Using GPAW with MS2, the band gaps were calculated for 10 crystals that contain oxygen. The table below shows what came out. These calculations did not relax the structures themselves. The structures had already been relaxed with PBE. Unlike the other columns, the mean atomic mass needs no calculation of this kind. We can work it out from the formula alone.

```
crystal     structure  band gap (eV)  mean atomic mass (u)
SiO2           P3_221           6.10                  20.0
YAlO3            R-3c           5.45                  32.8
SrHfAl2O6         R32           3.86                  41.6
TiO2             Pa-3           1.81                  26.6
SnO2             Pa-3           0.87                  50.2
SrCaZrFeO6      F-43m           0.00                  37.1
Ga2CuO4        spinel           0.00                  38.1
Sr2NbAuO6       Fm-3m           0.00                  56.1
Ba3PbO          Pm-3m           0.00                 127.0
SrCaFePbO6      F-43m           0.00                  48.7
```

Comparing any two crystals in the table, the one with the larger band gap will usually have the lower mean atomic mass. This is a general pattern rather than a rule without exceptions. SnO2 does not follow this pattern. Its band gap of 0.87 eV is larger than the 0.00 eV of SrCaZrFeO6, yet its mean atomic mass, 50.2 u, is higher than that of SrCaZrFeO6 (37.1 u).